Formation energy, lattice parameter a and band gap across crystals of space group Fm-3m

We calculate the formation energy, lattice parameter a and band gap of 6 crystals of space group Fm-3m with PBE+D4 in VASP 6.6.1 and collect the values in the table below.

| crystal | formation energy (eV/atom) | a (Å) | band gap (eV) |
|---|---|---|---|
| Na6Te2ClO8F | -1.6187 | 10.789 | 2.8 |
| Na6Se2ClO8F | -1.6241 | 10.426 | 3.8 |
| Na6S2ClO8F | -2.0108 | 10.098 | 4.9 |
| Ag6Br3N | 0.1909 | 9.560 | 0.0 |
| Li6Br3N | -1.1838 | 8.903 | 2.3 |
| Cu6Br3N | 0.2241 | 8.769 | 0.3 |

The lattice parameter a peaks at 10.789 Å for Na6Te2ClO8F and bottoms out at 8.769 Å for Cu6Br3N. In most pairs of crystals, the one with the larger lattice parameter a has the lower formation energy.

Na6Te2ClO8F breaks the pattern relative to Na6S2ClO8F. Its lattice parameter a is larger (10.789 Å against 10.098 Å), and still its formation energy is higher (-1.6187 eV/atom against -2.0108 eV/atom). Na6S2ClO8F 10.098 Å, Na6Se2ClO8F 10.426 Å, Na6Te2ClO8F 10.789 Å: each step moves one element down its group, and each step raises the lattice parameter a. We split the table: the 3 crystals that contain chlorine average 10.438 Å in lattice parameter a, the others 9.077 Å.